Here you will find 9 films with (10-10) faces with their surface energy and mean nearest-neighbour distance, each value calculated using PET-OMat-S as implemented in UPET 0.3.1.

```
crystal         crystal structure    film  surface energy (J/m²)  mean nearest-neighbour distance (Å)
CrSb(10-10)             NiAs type  13.9 Å                   0.89                               2.7221
HfAl2(10-10)             P6_3/mmc   9.0 Å                   1.61                               2.7336
Ta2V3Si(10-10)           P6_3/mmc   4.2 Å                   2.69                               2.5116
PtTe(10-10)             NiAs type   7.3 Å                   0.27                               2.7691
TiCrC2(10-10)                R-3m   5.1 Å                   2.71                               1.9115
NbN(10-10)              NiAs type   7.7 Å                   1.74                               2.1705
Ni(10-10)                     hcp  16.9 Å                   2.06                               2.4501
ZrHf2C3(10-10)              P-3m1  11.4 Å                   3.56                               2.2171
TiAl(10-10)                 P-3m1   7.7 Å                   1.38                               2.7482
```

Crystals with a larger mean nearest-neighbour distance tend to have a lower surface energy, though the trend has exceptions. A case that breaks the pattern is Ta2V3Si(10-10). Its mean nearest-neighbour distance of 2.5116 Å is larger than the 2.1705 Å of NbN(10-10), and yet its surface energy, at 2.69 J/m², is higher than the 1.74 J/m² of NbN(10-10). The highest surface energy in the table belongs to ZrHf2C3(10-10), at 3.56 J/m². At the other end, PtTe(10-10) has the lowest surface energy, at 0.27 J/m².